## Results for point defects in crystals that contain phosphorus: defect formation energy, outward shift of the neighbours and maximum shift of a host atom

For 15 point defects in crystals that contain phosphorus, we calculated the defect formation energy, outward shift of the neighbours and maximum shift of a host atom with PET-OMat-S, using UPET 0.3.1. The results are collected in the following table.

<table>
<tr><th>crystal</th><th>crystal structure</th><th>defect</th><th>defect formation energy (eV)</th><th>mean outward shift of neighbours (Å)</th><th>max. shift of a host atom (Å)</th></tr>
<tr><td>AlP</td><td>Imm2</td><td>P-on-Al antisite, −1% biaxial strain in the (110) plane, cell of 32 atoms</td><td>4.059</td><td>0.002</td><td>0.1</td></tr>
<tr><td>AlGa3InP5</td><td>R3m</td><td>Ga vacancy (site 1 of 3), cell of 39 atoms</td><td>4.027</td><td>−0.090</td><td>0.2</td></tr>
<tr><td>Al4Ga2As5P</td><td>P3m1</td><td>Al vacancy (site 4 of 4), cell of 35 atoms</td><td>3.643</td><td>−0.163</td><td>0.3</td></tr>
<tr><td>Ga5InP6</td><td>Cm</td><td>P vacancy (site 4 of 4), cell of 35 atoms</td><td>3.239</td><td>−0.011</td><td>0.5</td></tr>
<tr><td>AlGaIn2P4</td><td>R3m</td><td>P-on-Ga antisite, cell of 32 atoms</td><td>2.167</td><td>−0.030</td><td>0.2</td></tr>
<tr><td>In2AsP</td><td>Pm</td><td>As vacancy (site 1 of 3), cell of 23 atoms</td><td>2.141</td><td>−0.145</td><td>0.4</td></tr>
<tr><td>In5As2P3</td><td>Imm2</td><td>P vacancy (site 2 of 2), cell of 29 atoms</td><td>2.094</td><td>−0.143</td><td>0.2</td></tr>
<tr><td>GaIn3P4</td><td>R3m</td><td>In-on-P antisite (site 2 of 4), cell of 32 atoms</td><td>2.072</td><td>0.182</td><td>0.2</td></tr>
<tr><td>Al3Ga2Sb4P</td><td>R3m</td><td>Al vacancy (next to 4 Sb), cell of 29 atoms</td><td>2.041</td><td>−0.314</td><td>0.4</td></tr>
<tr><td>In3SbP2</td><td>C222</td><td>P vacancy (site 2 of 3), cell of 23 atoms</td><td>1.761</td><td>−0.233</td><td>0.5</td></tr>
<tr><td>Cs4PBr</td><td>R-3m</td><td>Cs vacancy (next to 1 Br, 6 Cs and 3 P), cell of 23 atoms</td><td>0.779</td><td>−0.140</td><td>0.4</td></tr>
<tr><td>InBSbP</td><td>R3m</td><td>B vacancy, cell of 27 atoms</td><td>0.665</td><td>−0.531</td><td>0.5</td></tr>
<tr><td>Mg4P2Se</td><td>P4/mmm</td><td>P vacancy, cell of 27 atoms</td><td>0.523</td><td>0.208</td><td>0.2</td></tr>
<tr><td>Al5Ga2InAs2P6</td><td>P1</td><td>As-on-P antisite (site 6 of 6), cell of 32 atoms</td><td>0.221</td><td>0.064</td><td>0.1</td></tr>
<tr><td>Si2AsP</td><td>–</td><td>As-on-P antisite (site 1 of 3), sheet, cell of 36 atoms</td><td>0.176</td><td>0.025</td><td>0.0</td></tr>
</table>

Of all crystals here, the B vacancy in InBSbP comes out with the smallest outward shift of the neighbours, −0.531 Å. At the other end is the P vacancy in Mg4P2Se, with 0.208 Å. Crystals with a larger outward shift of the neighbours mostly have a smaller maximum shift of a host atom. An exception: the P vacancy in Ga5InP6 has an outward shift of the neighbours of −0.011 Å and the Al vacancy in Al4Ga2As5P one of −0.163 Å, so the outward shift of the neighbours of the P vacancy in Ga5InP6 is larger. Even so, the maximum shift of a host atom of the P vacancy in Ga5InP6 (0.5 Å) is larger than that of the Al vacancy in Al4Ga2As5P (0.3 Å). The 3 crystals that contain antimony have a mean outward shift of the neighbours of −0.359 Å, while the others average −0.020 Å. All defects here are neutral. Their energies refer to atoms exchanged with the pure elements.